## Density and volume per atom of crystals of three elements

The density and volume per atom in this table were calculated for 12 crystals of three elements with PET-OMat-S. The calculations were run in UPET.

```
crystal                    density (g/cm³)  volume per atom (Å³)
BaLiP (P-62m)                         3.71                 26.17
Ca5ZnO6 (P2/m)                        3.71                 13.49
NaFeO2 (R-3m)                         4.19                 10.98
Mg3HgTe4 (P-43m)                      4.63                 35.12
Ti2AlN3 (P-3m1)                       4.92                  9.27
SrFeO3 (cubic perovskite)             5.35                 11.89
SrFe2As2 (I4/mmm)                     6.30                 18.40
LaAlO3 (Imma)                         6.38                 11.14
Fe5Co4Pd (P4/mmm)                     8.62                 11.97
TaMo3N2 (C2/m)                       11.01                 12.48
Nb2NiPt (P2/m)                       11.72                 15.57
Hf5CuSn3 (P6_3/mcm)                  11.76                 20.59
```

In this table, the density and the volume per atom show no clear relation to each other. The density of a crystal is its mean atomic mass over its volume per atom. When mass is given in u and volume in Å³, the quotient times 1.6605 is the density in g/cm³. For the 4 crystals in the table that contain oxygen, the mean density comes to 4.91 g/cm³. The remaining crystals have a mean of 7.83 g/cm³.